Crystals that contain niobium: densities of states near the Fermi level

For 8 crystals that contain niobium, densities of states near the Fermi level were calculated with PW91 in FLEUR MaX-R8.1 and are tabulated below. Before these calculations, each structure was relaxed with r2SCAN. The column of mean atomic mass follows directly from each formula.

```
crystal    structure  mean atomic mass (u)  DOS within 0.2 eV of the Fermi level (states/eV per atom)
Nb2GeAs     P6_3/mmc                    83                                                       0.56
Zr3NbN4       P4/mmm                    53                                                       0.36
Ta2Nb3P5        Immm                    80                                                       0.66
ZrTaNbSi6         P2                    59                                                       0.23
NbO2          rutile                    42                                                       0.49
Nb2AsC      P6_3/mmc                    68                                                       0.36
TaNb3C4         C2/m                    63                                                       0.37
TiTaNbMo3       Cmm2                   102                                                       0.97
```

The density of states near the Fermi level ranges from 0.23 states/eV per atom for ZrTaNbSi6 to 0.97 states/eV per atom for TiTaNbMo3. Density of states near the Fermi level and mean atomic mass tend to increase together across the table. The trend does not hold for NbO2 and Nb2AsC: with a higher density of states near the Fermi level (0.49 states/eV per atom against 0.36 states/eV per atom), NbO2 has a lower mean atomic mass (42 u against 68 u).